Crystals that contain gold and their maximum zone-centre phonon frequency without LO shift and density

Listed here are 10 crystals that contain gold with their maximum zone-centre phonon frequency without LO shift and density, each obtained from a PBE calculation in VASP.

```
crystal               max. phonon at Γ, no LO shift (cm⁻¹)  density (g/cm³)
AgAuO (half-Heusler)                                    76            10.84
CuAu3Sn4 (P-3m1)                                       197            10.36
CuAuSb2 (P-3m1)                                        183             9.52
ScGa2Au (Heusler)                                      197             8.83
YAlAu (half-Heusler)                                   202             7.21
RbAu3S2 (C2/m)                                         357             6.88
K2AuBi (F-43m)                                         141             6.67
Li3Au (Fm-3m)                                          365             5.81
LiAu2SbI6 (P4/m)                                       329             5.54
KLiAu2S2 (Amm2)                                        323             5.26
```

At 10.84 g/cm³, the density of AgAuO is the highest in the set, while KLiAu2S2 comes lowest with 5.26 g/cm³. In general, the maximum zone-centre phonon frequency without LO shift is lower where the density is higher, with some exceptions.

For CuAu3Sn4 and K2AuBi, things go the other way: CuAu3Sn4 leads in density with 10.36 g/cm³ against 6.67 g/cm³, but its maximum zone-centre phonon frequency without LO shift is higher, at 197 cm⁻¹ compared with 141 cm⁻¹. Of the crystals listed, 3 contain lithium. Their mean density is 5.54 g/cm³, while the remaining ones average 8.62 g/cm³.